# Calculated electron affinity, ionisation energy and minimum direct gap of sheets that contain oxygen

For 7 sheets that contain oxygen, electron affinity, ionisation energy and minimum direct gap were calculated with r2SCAN using VASP 6.6.1. The results are given below. Relaxation of the structures had been done separately with r2SCAN+D3(BJ).

| crystal | form | electron affinity (eV) | ionisation energy (eV) | minimum direct gap (eV) |
|---|---|---|---|---|
| AlClO | single layer | 1.3 | 8.2 | 7.2 |
| ZnCdH4O4 | 2 layers | 1.5 | 4.3 | 2.8 |
| PbO | 3 layers | 2.3 | 4.9 | 2.9 |
| SnO | 2 layers | 3.5 | 4.7 | 2.6 |
| BiBrO | 3 layers | 4.8 | 7.4 | 2.9 |
| PtO2 | 4 layers | 5.6 | 7.3 | 2.3 |
| SnO2 | 2 layers | 5.7 | 8.7 | 3.3 |

Minimum direct gap and ionisation energy tend to move together here. Crystals with a larger minimum direct gap mostly show a higher ionisation energy. The tendency does not hold for ZnCdH4O4 compared with PtO2. With minimum direct gap values of 2.8 eV and 2.3 eV, their ionisation energies are 4.3 eV and 7.3 eV, so the ionisation energy of ZnCdH4O4 is lower. The minimum direct gap ranges from 2.3 eV for PtO2 to 7.2 eV for AlClO.